# Computed density and lattice parameter a across crystals with the half-Heusler structure

Using VASP with r2SCAN, we computed the density and lattice parameter a for a set of 20 crystals with the half-Heusler structure, listed in the table that follows. Unlike the other columns, the mean atomic mass is taken straight from the formula.

```
crystal,mean atomic mass (u),density (g/cm³),a (Å)
ZrNF,41.4,5.93,5.18
LiZnAs,49.1,4.75,5.91
LiScSn,56.9,4.49,6.32
TiPdSi,60.8,6.06,5.85
LiInGe,64.8,5.11,6.32
VFeSb,76.2,7.97,5.75
ZnInGe,84.3,6.26,6.45
YNiSb,89.8,7.04,6.33
TiIrAs,105.0,10.16,5.91
BaIBr,114.7,4.34,8.08
LuNiSb,118.5,9.75,6.23
LaPdSn,121.3,7.48,6.86
CePdSn,121.8,8.11,6.69
HfZnSb,121.9,8.42,6.61
InAuGe,128.1,9.58,6.44
LaPtSn,150.9,9.30,6.86
TaInPt,163.6,13.49,6.23
InTlPt,171.4,12.26,6.53
LaPtBi,181.0,10.81,6.94
GdPtBi,187.1,12.15,6.74
```

Among these crystals, BaIBr has the largest lattice parameter a, at 8.08 Å, while ZrNF has the smallest lattice parameter a, at 5.18 Å. Sorting the table by lattice parameter a shows that the mean atomic mass mostly increases along with it, in the sense that a larger lattice parameter a tends to go with a higher mean atomic mass. Compare BaIBr with TaInPt: the lattice parameter a is larger for BaIBr (8.08 Å against 6.23 Å), while the mean atomic mass is lower (114.7 u against 163.6 u). We also see an exception in LaPdSn compared with InTlPt. At 6.86 Å, LaPdSn has a larger lattice parameter a than InTlPt (6.53 Å), but a lower mean atomic mass (121.3 u against 171.4 u). Splitting the table helps here: crystals that contain lanthanum (3 of them) average 6.89 Å in lattice parameter a, the remaining ones 6.33 Å. The lattice parameter a hardly separates LaPdSn from LaPtBi (6.86 Å against 6.94 Å), while the mean atomic mass does, at 121.3 u and 181.0 u.